**Point defects in crystals that contain boron: calculated maximum gap near the Fermi level and defect formation energy**

In the table that follows, each of 13 point defects in crystals that contain boron is listed with its maximum gap near the Fermi level and defect formation energy, as calculated in GPAW 26.7.0 with r2SCAN.

```
crystal    crystal structure                                               defect  max. gap near the Fermi level (eV)  defect formation energy (eV)
Al3BAs2P2               P3m1  As vacancy (next to 1 Al and 3 B), cell of 31 atoms                               0.521                         2.198
B2PN                     R3m                          P vacancy, cell of 51 atoms                               1.234                         2.316
B                       R-3m            B vacancy (6-fold site), cell of 47 atoms                               0.528                         4.575
Al5B2P7                 Imm2            P vacancy (next to 2 B), cell of 27 atoms                               0.528                         4.234
BAsO4                    I-4                   B-on-As antisite, cell of 30 atoms                               3.936                         0.847
Al2InB5N8              I-4m2     Al-on-B antisite (4-fold site), cell of 32 atoms                               3.721                        -1.507
AlBN2                   P3m1                          B vacancy, cell of 35 atoms                               3.523                         6.385
AlBAs2            I2_12_12_1           Al vacancy (site 2 of 2), cell of 31 atoms                               0.498                         2.727
B2AsP                  P-4m2                         As vacancy, cell of 31 atoms                               0.436                         5.444
Na3BN2                P2_1/c           Na vacancy (4-fold site), cell of 23 atoms                               2.230                         2.699
BAs              zinc blende                   B-on-As antisite, cell of 32 atoms                               1.219                         3.011
InBSbP                   R3m                          B vacancy, cell of 27 atoms                               0.422                         1.028
B6P                     R-3m    B vacancy (next to 5 B and 1 P), cell of 27 atoms                               0.668                         4.812
```

- Of all the crystals in the table, the B-on-As antisite in BAsO4 has the largest maximum gap near the Fermi level, 3.936 eV, and the B vacancy in InBSbP the smallest, 0.422 eV.
- The maximum gap near the Fermi level does not follow the defect formation energy in any obvious way here.
- If we split the table, the 4 crystals that contain nitrogen come to a mean maximum gap near the Fermi level of 2.677 eV, and the remaining ones to 0.973 eV.
- The crystals the Al vacancy in AlBAs2 and the Na vacancy in Na3BN2 have nearly the same defect formation energy, 2.727 eV and 2.699 eV, yet their maximum gap near the Fermi level differs clearly: 0.498 eV against 2.230 eV.

The defects are neutral, and their energies refer to atoms exchanged with the pure elements.